We calculated the net spin moment per atom, volume per atom and formation energy for 14 crystals that contain manganese with PBE in VASP 6.6.1, and the results are listed below. One column is different from the rest: the mean atomic mass follows from the formula and is not a calculated result.

| crystal | structure | net moment per atom (μB) | volume per atom (Å³) | formation energy (eV/atom) | mean atomic mass (u) |
|---|---|---|---|---|---|
| Ta4MnZn3Al4 | Amm2 | 0.206 | 15.16 | −0.25 | 90.23 |
| Lu4Mn13C4 | Cmmm | 0.810 | 13.58 | 0.01 | 69.62 |
| Mn2InCu3 | Cmc2_1 | 0.032 | 14.69 | 0.17 | 69.22 |
| Mn2PI | Cm | 0.000 | 20.45 | −0.23 | 66.94 |
| MgMn6Ge6 | P6/mmm | 0.943 | 14.31 | −0.15 | 60.75 |
| MnFe2CoNi8 | Pmm2 | 1.298 | 11.20 | −0.09 | 57.93 |
| Mn3Fe2Ni5 | P4/mmm | 1.988 | 12.10 | 0.00 | 57.00 |
| Nb2MnC2 | P4/mbm | 0.302 | 11.05 | −0.09 | 52.95 |
| Mn3Zn2C | P4_132 | 0.902 | 11.13 | −0.05 | 51.26 |
| ScMn6P4 | P-6m2 | 0.715 | 12.21 | −0.73 | 45.32 |
| Li2Mn2AsP | P4mm | 0.000 | 15.57 | −0.57 | 38.28 |
| MnO2 | fluorite | 1.000 | 9.09 | −1.25 | 28.98 |
| VMnB3 | Cmcm | 0.000 | 8.04 | −0.66 | 27.66 |
| Li2MnFeO4 | P2 | 0.000 | 9.08 | −1.71 | 23.58 |

As a general tendency, the volume per atom is larger where the mean atomic mass is higher. Here is one case that does not fit: the mean atomic mass is 57.93 u for MnFe2CoNi8 and 38.28 u for Li2Mn2AsP, while the volume per atom is 11.20 Å³ for MnFe2CoNi8 and 15.57 Å³ for Li2Mn2AsP, so MnFe2CoNi8 has the smaller volume per atom of the two. The crystals that contain phosphorus, 3 in all, have a mean volume per atom of 16.08 Å³, while the other crystals have a mean of 11.77 Å³.